For 13 crystals of three elements, the volume per atom and maximum atomic spin moment were calculated with PBE, using Quantum ESPRESSO, and are collected in the table that follows. The mean atomic mass is given for reference. It is determined by the formula rather than by the calculations.

| crystal | structure | mean atomic mass (u) | volume per atom (Å³) | max. spin moment of an atom (μB) |
|---|---|---|---|---|
| ZrCrN2 | P-6m2 | 43 | 10.256 | 2.09 |
| MnAlNi6 | P4/mmm | 54 | 11.350 | 3.22 |
| InCoO3 | P6_3/mmc | 44 | 11.387 | 1.39 |
| Mn2FePt9 | P4/mmm | 160 | 15.036 | 3.83 |
| MnCuO2 | P4/mmm | 38 | 10.538 | 3.72 |
| KVH3 | cubic perovskite | 19 | 11.745 | 1.95 |
| FeCu3Sb2 | P4mm | 82 | 16.481 | 2.64 |
| CoNi9Pt2 | P4/mmm | 81 | 11.749 | 1.93 |
| V2Mn2O7 | C2/m | 29 | 12.622 | 3.87 |
| KFe2Se3 | Cmcm | 65 | 25.261 | 2.59 |
| MnCdTe2 | P-3m1 | 106 | 26.848 | 4.31 |
| FeCo2Ni2 | I4/mmm | 58 | 11.080 | 2.63 |
| Co2NiAg | P4mm | 71 | 12.654 | 1.83 |

- The largest volume per atom in the table belongs to MnCdTe2 (26.848 Å³), the smallest to ZrCrN2 (10.256 Å³).
- In most cases, the crystals whose mean atomic mass is higher are also those whose volume per atom is larger.
- Consider, as a counterexample, FeCo2Ni2 and V2Mn2O7. The mean atomic mass is 58 u for FeCo2Ni2 and 29 u for V2Mn2O7, whereas the volume per atom is 11.080 Å³ and 12.622 Å³, so the volume per atom of FeCo2Ni2 is smaller despite its higher mean atomic mass.